SIESTA calculations at the PBEsol level supplied the net spin moment per atom, degree of spin polarisation near the Fermi level and density of states near the Fermi level of the 6 crystals that contain niobium collected here.

| crystal | net moment per atom (μB) | degree of spin polarisation (%) | DOS within 0.2 eV of the Fermi level (states/eV per atom) |
|---|---|---|---|
| TiNbSn2O6 (P4/mmm) | 0.02 | 3 | 0.3 |
| Ta2Nb2CrN5 (C2/m) | 0.27 | 10 | 0.4 |
| Nb2CrFe (P4/mmm) | 0.12 | 10 | 0.7 |
| ZrNbCrN3 (Imm2) | 0.36 | 13 | 0.5 |
| NbMn2Al (Heusler) | 0.50 | 95 | 0.7 |
| SrCaNbFeO6 (F-43m) | 0.10 | 100 | 0.4 |

No other crystal in the table reaches the net spin moment per atom of NbMn2Al, 0.50 μB, and none falls below that of TiNbSn2O6, 0.02 μB. Sorting the table by net spin moment per atom reveals a broad trend: crystals with a larger net spin moment per atom mostly have a higher density of states near the Fermi level too. One pair that goes against it is ZrNbCrN3 and Nb2CrFe. Although ZrNbCrN3 has the larger net spin moment per atom, 0.36 μB compared with 0.12 μB, its density of states near the Fermi level of 0.5 states/eV per atom is lower than the 0.7 states/eV per atom of Nb2CrFe.